Calculations with RPBE+D3 in VASP were carried out for 9 crystals with the rock-salt structure. The resulting lattice parameter a and density are summarized in the table. No calculation is required for the mean atomic mass, which is determined by the formula.

<table>
<tr><th>crystal</th><th>a (Å)</th><th>mean atomic mass (u)</th><th>density (g/cm³)</th></tr>
<tr><td>PbTe</td><td>6.60</td><td>167</td><td>7.73</td></tr>
<tr><td>InTe</td><td>6.30</td><td>121</td><td>6.45</td></tr>
<tr><td>PbSe</td><td>6.25</td><td>143</td><td>7.79</td></tr>
<tr><td>NiO</td><td>4.24</td><td>37</td><td>6.52</td></tr>
<tr><td>CdO</td><td>4.82</td><td>64</td><td>7.59</td></tr>
<tr><td>CsI</td><td>8.04</td><td>130</td><td>3.32</td></tr>
<tr><td>KI</td><td>7.29</td><td>83</td><td>2.85</td></tr>
<tr><td>ErBi</td><td>6.39</td><td>188</td><td>9.56</td></tr>
<tr><td>KBr</td><td>6.82</td><td>60</td><td>2.49</td></tr>
</table>

- In most cases, the density is higher where the mean atomic mass is higher.
- Counter to the trend, CsI shows a density of 3.32 g/cm³, which is lower than the 7.59 g/cm³ found for CdO, even though CsI has the higher mean atomic mass (130 u against 64 u).
- For CsI, a higher mean atomic mass is found than for CdO, yet its density is lower. Its atoms take up more room, at 65.0 Å³ against 14.0 Å³, and this accounts for the difference.